Table of mean nearest-neighbour distance, density and band gap for crystals of space group R3m

This table contains 13 crystals of space group R3m together with their mean nearest-neighbour distance, density and band gap. None of the values were taken from elsewhere, since I calculated all of them with PBE in Quantum ESPRESSO.

```
crystal       mean nearest-neighbour distance (Å)  density (g/cm³)  band gap (eV)
CdCuO2                                     2.0372            6.092          0.000
NaBS2                                      2.0593            2.248          0.576
Si3Ge3C2                                   2.1233            4.154          0.000
ZrSnPb2O6                                  2.1374            8.166          2.974
YScGa2N4                                   2.2300            5.978          0.759
Co2NiRu2Si10                               2.3500            5.287          0.000
GePb2C                                     2.4483            7.942          0.000
Mg2Cd3SeS4                                 2.5210            3.842          1.548
Zn2Pb3Se2S3                                2.6261            6.295          0.264
SrHfNi2Sb2                                 2.6303            7.731          0.000
CsGeCl3                                    2.7033            3.072          2.092
KLiICl                                     2.9776            2.882          3.677
Bi7Sb                                      3.0656            9.039          0.000
```

At the top of the range for mean nearest-neighbour distance is Bi7Sb with 3.0656 Å, and at the bottom is CdCuO2 with 2.0372 Å. The band gap and the mean nearest-neighbour distance do not seem to be related in any clear way here.